**Calculated work function, band gap and mean nearest-neighbour distance of films with (010) faces that contain rubidium**

The table lists the work function, band gap and mean nearest-neighbour distance of 6 films with (010) faces that contain rubidium, all calculated with PBEsol in VASP 6.6.1.

| crystal | crystal structure | film | work function (eV) | band gap (eV) | mean nearest-neighbour distance (Å) |
|---|---|---|---|---|---|
| CsRb(010) | P2_1/m | 21.0 Å | 2.20 | 0.000 | 4.95 |
| Rb2Pd3Se4(010) | Fddd | 5.5 Å | 3.63 | 0.000 | 2.61 |
| CsRb3Ba2(010) | – | 13 Å, Ba at the surface | 2.38 | 0.000 | 4.69 |
| CsRb3K2(010) | – | 13 Å, K at the surface | 2.32 | 0.000 | 4.83 |
| RbHfAgTe3(010) | P2_1/m | 6.2 Å | 4.30 | 0.000 | 2.87 |
| CsRb3Na2(010) | – | 13 Å, Na at the surface | 2.32 | 0.000 | 4.46 |

The work function and the mean nearest-neighbour distance tend to move in opposite directions: crystals with a larger work function mostly show a smaller mean nearest-neighbour distance. Compare CsRb3Ba2(010) and CsRb3Na2(010). Although the work function of CsRb3Ba2(010) is larger (2.38 eV against 2.32 eV), its mean nearest-neighbour distance (4.69 Å) is larger than the 4.46 Å of CsRb3Na2(010). The mean nearest-neighbour distance ranges from 2.61 Å for Rb2Pd3Se4(010) to 4.95 Å for CsRb(010).